Young's modulus, minimum optical phonon frequency and bulk modulus for a set of crystals that contain sulfur

The table below lists the calculated Young's modulus, minimum optical phonon frequency and bulk modulus of 10 crystals that contain sulfur. All values were obtained with rev-vdW-DF2 in CP2K.

```
crystal,structure,Young's modulus (GPa),min. optical phonon at Γ (cm⁻¹),bulk modulus (GPa)
Zr2Se3S,P3m1,60.7,28,36.13
TiPtSe2S2,P2/m,54.7,-196,38.39
PtSnSe3S,C2/m,59.7,30,39.18
PtSnSe2S2,P2/m,63.0,92,40.06
WSnS4,P2/m,68.5,-47,40.69
ReSeS,P-6m2,51.8,19,41.95
Cd2SeS,P-4m2,39.6,43,51.43
HfMoS4,P-6m2,69.4,24,56.09
NbMoS4,Cm,89.7,146,57.25
Ge2SeS,R-3m,108.5,-108,59.94
```

At the upper end of the minimum optical phonon frequency column stands NbMoS4 with 146 cm⁻¹. At the lower end stands TiPtSe2S2 with -196 cm⁻¹. For these crystals, knowing the minimum optical phonon frequency says little about the bulk modulus.

A few frequencies in this table may be negative. These are imaginary frequencies, and their presence means the structure would not remain stable in the form shown. The results here do not indicate whether every crystal listed can be made. Several may exist only on paper.